Calculated mean nearest-neighbour distance, band gap and layer spacing for sheets that contain selenium

The table below lists the mean nearest-neighbour distance, band gap and layer spacing of 12 sheets that contain selenium, all of which I calculated with r2SCAN+rVV10 in VASP.

| crystal | form | mean nearest-neighbour distance (Å) | band gap (eV) | layer spacing (Å) |
|---|---|---|---|---|
| MoSeS | 3 layers | 2.45 | 0.302 | 6.368 |
| GeSnTeSe | 3 layers | 2.67 | 0.505 | 5.776 |
| SiSeS | 3 layers | 2.37 | 0.560 | 6.055 |
| Ge2BiSbSe5 | turned 180°, Se over Sb | 2.80 | 0.561 | 16.341 |
| Pt2Se3S | 2 layers | 2.46 | 0.744 | 5.426 |
| HfSe2 | 4 layers | 2.67 | 0.849 | 6.229 |
| ZrSeS | turned 180°, S over Se | 2.61 | 0.912 | 6.651 |
| WSeS | 2 layers | 2.45 | 1.091 | 6.446 |
| PtSnSe2S2 | 3 layers | 2.47 | 1.183 | 5.804 |
| Sn2SeS3 | 2 layers | 2.59 | 1.334 | 6.079 |
| Mo2SeS3 | 2 layers | 2.42 | 1.367 | 6.449 |
| GeSe | 2 layers | 2.54 | 1.450 | 5.495 |

I find the largest layer spacing for Ge2BiSbSe5 and the smallest for Pt2Se3S, at 16.341 Å and 5.426 Å respectively. Between mean nearest-neighbour distance and layer spacing there is no evident link in these data. Averaged over the 3 crystals that contain germanium, the layer spacing comes to 9.204 Å, against 6.167 Å for the rest.